### Crystals of two elements, with computed density, formation energy and band gap

Calculations with r2SCAN+D3(BJ) in VASP 6.6.1 were carried out for 13 crystals of two elements, and the resulting density, formation energy and band gap are tabulated below.

| crystal | structure | density (g/cm³) | formation energy (eV/atom) | band gap (eV) |
|---|---|---|---|---|
| PtS2 | Pa-3 | 8.655 | -0.24 | 0.0 |
| LaTe2 | P4/nmm | 6.882 | -1.65 | 0.0 |
| Sb8Se9 | R-3m | 5.967 | -0.24 | 0.0 |
| CuO2 | Cmcm | 5.829 | -0.11 | 0.0 |
| CuO2 | rutile | 5.713 | -0.21 | 0.0 |
| In2S3 | R-3m | 4.832 | -0.80 | 1.0 |
| Te2C | Pnma | 4.248 | 1.12 | 0.9 |
| SeO2 | Aea2 | 3.876 | -0.59 | 1.6 |
| SiC | wurtzite | 3.255 | -0.38 | 2.6 |
| CsBr | P6_3/mmc | 2.969 | -2.10 | 4.7 |
| TiCl4 | C2/c | 2.589 | -1.86 | 2.6 |
| BeCl2 | CdI2 type | 2.568 | -1.39 | 6.5 |
| PCl5 | P4/nmm | 2.201 | -0.73 | 1.6 |

Crystals with a higher density are generally found to have a smaller band gap, although the trend is not followed in every case. Exceptions do occur. For CsBr, a density of 2.969 g/cm³ is found together with a band gap of 4.7 eV, and for PCl5, a density of 2.201 g/cm³ together with a band gap of 1.6 eV. Thus CsBr has the higher density, but its band gap is larger. Of the crystals listed, PtS2 has the highest density (8.655 g/cm³), while PCl5 has the lowest density (2.201 g/cm³). If the crystals that contain chlorine are taken separately, 3 in number, their mean density is found to be 2.453 g/cm³, compared with 5.223 g/cm³ for the remainder. If TiCl4 is compared with BeCl2, the values of density, 2.589 g/cm³ and 2.568 g/cm³, are seen to be close, while those of band gap, 2.6 eV and 6.5 eV, are not.